The table holds calculated density, mean nearest-neighbour distance and formation energy. It covers 14 crystals of three elements. The calculations used SevenNet-0 in SevenNet. The mass column needs no calculation. The formula fixes it.

| crystal | density (g/cm³) | mean nearest-neighbour distance (Å) | mean atomic mass (u) | formation energy (eV/atom) |
|---|---|---|---|---|
| NbMnRu2 (Heusler) | 9.68 | 2.69 | 87.50 | -0.191 |
| Zr2TaGe2 (P4/mbm) | 9.07 | 2.68 | 101.73 | -0.684 |
| InNi2Sb (P-6m2) | 8.44 | 2.54 | 88.49 | -0.223 |
| K3CeF6 (Fm-3m) | 2.74 | 2.54 | 37.14 | -3.180 |
| Nb4Co7Cu (P2/m) | 9.10 | 2.50 | 70.64 | -0.123 |
| Al5Ni4Cu (P4/m) | 5.85 | 2.50 | 43.32 | -0.587 |
| Cr2SeS (P3m1) | 4.02 | 2.40 | 53.76 | -0.344 |
| Al2B3Sb5 (Imm2) | 5.21 | 2.37 | 69.52 | 0.249 |
| ZrHf2C3 (P-3m1) | 10.49 | 2.33 | 80.71 | -0.955 |
| Ti2NbC3 (Immm) | 5.86 | 2.18 | 37.45 | -0.825 |
| YTaO4 (I4_1md) | 6.81 | 2.02 | 55.64 | -3.209 |
| LuTaO4 (C2/m) | 7.77 | 1.97 | 69.99 | -3.301 |
| TlCuO2 (P6_3/mmc) | 7.83 | 1.95 | 74.98 | -0.614 |
| Cd3BN3 (P4/mmm) | 6.64 | 1.91 | 55.72 | 0.130 |

The density ranges from 2.74 g/cm³ for K3CeF6 to 10.49 g/cm³ for ZrHf2C3. In most cases a higher density goes with a higher mean atomic mass. This is a tendency, not a law. Not every pair fits. For ZrHf2C3 the density is 10.49 g/cm³ and the mean atomic mass is 80.71 u. For Zr2TaGe2 they are 9.07 g/cm³ and 101.73 u. The mean atomic mass of ZrHf2C3 is lower, although its density is higher. Heavier atoms raise density. Larger volume per atom lowers it. In Zr2TaGe2 the second effect wins: its volume per atom is 18.6 Å³, while that of ZrHf2C3 is 12.8 Å³. So Zr2TaGe2 is less dense. Nb4Co7Cu and InNi2Sb form a further exception. With 9.10 g/cm³, Nb4Co7Cu has a higher density than InNi2Sb with 8.44 g/cm³. But the mean atomic mass of Nb4Co7Cu is lower: 70.64 u for Nb4Co7Cu, 88.49 u for InNi2Sb. InNi2Sb is less dense than Nb4Co7Cu because its atoms take up more room. The volumes per atom are 17.4 Å³ and 12.9 Å³. This more than offsets the heavier atoms of InNi2Sb.